Using r2SCAN+D3(BJ) as implemented in VASP 6.6.1, we computed the density of states near the Fermi level, formation energy and mean nearest-neighbour distance of 9 crystals that contain zirconium. The table below summarizes these values. The column for mean atomic mass is derived from each formula and does not depend on the calculations.

```
crystal	structure	DOS within 0.2 eV of the Fermi level (states/eV per atom)	mean atomic mass (u)	formation energy (eV/atom)	mean nearest-neighbour distance (Å)
ZrSnTe4	P-3m1	0.243	120	-0.596	2.9244
ZrPt2Te3Se3	Cm	0.165	122	-0.691	2.5942
Zr2P3I3	Pm	0.192	82	-0.716	2.6336
ZrHfSnTe6	P3m1	0.213	128	-0.723	2.9080
ZrTe3	P2_1/m	0.289	119	-0.838	2.8988
ZrTeS2	Pm	0.037	71	-1.203	2.5182
ZrTaSe4	P2/m	0.367	98	-1.217	2.6147
ZrMoS4	Cm	0.536	53	-1.225	2.4473
ZrHfTeSe3	P3m1	0.133	106	-1.422	2.7112
```

The data give no clear sign that the mean atomic mass depends on the density of states near the Fermi level in this set. For the 6 crystals that contain tellurium, the mean density of states near the Fermi level comes to 0.180 states/eV per atom, against 0.365 states/eV per atom for all others.